Maximum atomic spin moments of crystals of space group P4/mmm

The following table holds calculated values. It gives the maximum atomic spin moments for 10 crystals of space group P4/mmm. The calculations used PBE in FLEUR MaX-R8.1. The formula of each crystal gives its mean atomic mass. No calculation is involved in that value.

| crystal | max. spin moment of an atom (μB) | mean atomic mass (u) |
|---|---|---|
| MnFe6Co | 2.4 | 56.12 |
| Fe7Ni | 2.7 | 56.20 |
| Fe2NiRh | 3.2 | 68.32 |
| Mn4Ni5Pt | 3.5 | 70.83 |
| Mn3Fe4Pt | 2.3 | 72.91 |
| Al2CoPt | 0.8 | 76.99 |
| BaEuO2 | 6.8 | 80.32 |
| Fe7Co4Pt3 | 3.0 | 86.56 |
| Eu2TeS | 6.8 | 115.90 |
| FePtIr6 | 2.5 | 175.53 |

The mean atomic mass does not follow the maximum atomic spin moment in any clear way here.